Crystals that contain palladium, computed volume per atom and density

For 8 crystals that contain palladium, the volume per atom and density were calculated in VASP with r2SCAN. The results are tabulated here. The column of mean atomic mass comes from the chemical formula alone.

```
crystal  structure  volume per atom (Å³)  mean atomic mass (u)  density (g/cm³)
YbPd     CsCl type                 20.89                   140             11.1
AuPd2        P-3m1                 15.73                   137             14.4
PdTe       WC type                 22.63                   117              8.6
PdTe     NiAs type                 21.74                   117              8.9
InPd     CsCl type                 17.51                   111             10.5
PdMo          R-3m                 15.13                   101             11.1
LaPd3P       I-43m                 18.63                    98              8.7
PdGe          Pnma                 16.15                    90              9.2
```

Range of the density: from 8.6 g/cm³ for PdTe (WC type) to 14.4 g/cm³ for AuPd2. Where the volume per atom is larger, the density is usually lower. Compare YbPd and PdGe: volume per atom 20.89 Å³ against 16.15 Å³, density 11.1 g/cm³ against 9.2 g/cm³. Despite the larger volume per atom, YbPd has the higher density. YbPd takes more room per atom than PdGe and is still denser. Its atoms average 140 u, those of PdGe 90 u, and this settles it.